All the values in the table below come from calculations, not measurements: PBEsol in GPAW was used to work out the longitudinal speed of sound, elastic constant C11, elastic constant C44 and density of states near the Fermi level of 10 crystals of the Cu3Au type that contain gold.

| crystal | longitudinal speed of sound (km/s) | C11 (GPa) | C44 (GPa) | DOS within 0.2 eV of the Fermi level (states/eV per atom) |
|---|---|---|---|---|
| Co3Au | 5.435 | 331.9 | 144.7 | 1.023 |
| CuAu3 | 3.587 | 200.6 | 50.1 | 0.313 |
| Ni3Au | 5.079 | 288.5 | 114.8 | 1.680 |
| Au3Sn | 3.022 | 151.8 | 6.3 | 0.358 |
| Ti3Au | 4.636 | 183.5 | 30.0 | 1.578 |
| Fe3Au | 4.955 | 240.1 | 112.6 | 0.978 |
| AuPt3 | 4.015 | 309.0 | 80.8 | 1.046 |
| CrAu3 | 3.611 | 194.3 | 43.8 | 0.487 |
| MgAu3 | 3.509 | 170.4 | 43.1 | 0.315 |
| ZnAu3 | 3.480 | 188.6 | 36.4 | 0.317 |

There is a tendency here: the higher the longitudinal speed of sound, the higher the density of states near the Fermi level. It does not hold for every pair. Compared with Au3Sn, CuAu3 has the higher longitudinal speed of sound (3.587 km/s against 3.022 km/s), yet its density of states near the Fermi level of 0.313 states/eV per atom is lower than the 0.358 states/eV per atom of Au3Sn. The density of states near the Fermi level ranges from 0.313 states/eV per atom for CuAu3 up to 1.680 states/eV per atom for Ni3Au.